For 11 crystals of the NiAs type, volume per atom and minimum optical phonon frequency were computed. The method was HSE06, and the program was the unnamed code. The table shows the results.

| crystal | volume per atom (Å³) | min. optical phonon at Γ (cm⁻¹) |
|---|---|---|
| RhSn | 18.8 | 147.0 |
| AuPb | 25.4 | 57.0 |
| TiSi | 14.7 | 174.3 |
| NiSn | 16.9 | 134.3 |
| CoSn | 16.4 | 147.6 |
| NbSe | 17.4 | 134.8 |
| CoS | 12.2 | 141.1 |
| TiGe | 17.7 | 162.6 |
| NbN | 10.4 | 185.1 |
| PtSn | 20.1 | 79.0 |
| PdSn | 20.0 | 105.4 |

The minimum optical phonon frequency is highest for NbN (185.1 cm⁻¹) and lowest for AuPb (57.0 cm⁻¹). Crystals with a larger volume per atom mostly have a lower minimum optical phonon frequency.

RhSn does not follow this. Its volume per atom is larger than that of NiSn, 18.8 Å³ against 16.9 Å³. Yet its minimum optical phonon frequency is higher: 147.0 cm⁻¹ against 134.3 cm⁻¹. TiGe and CoS form a further exception. TiGe has the larger volume per atom (17.7 Å³, with 12.2 Å³ for CoS). Its minimum optical phonon frequency is nevertheless higher (162.6 cm⁻¹, with 141.1 cm⁻¹ for CoS).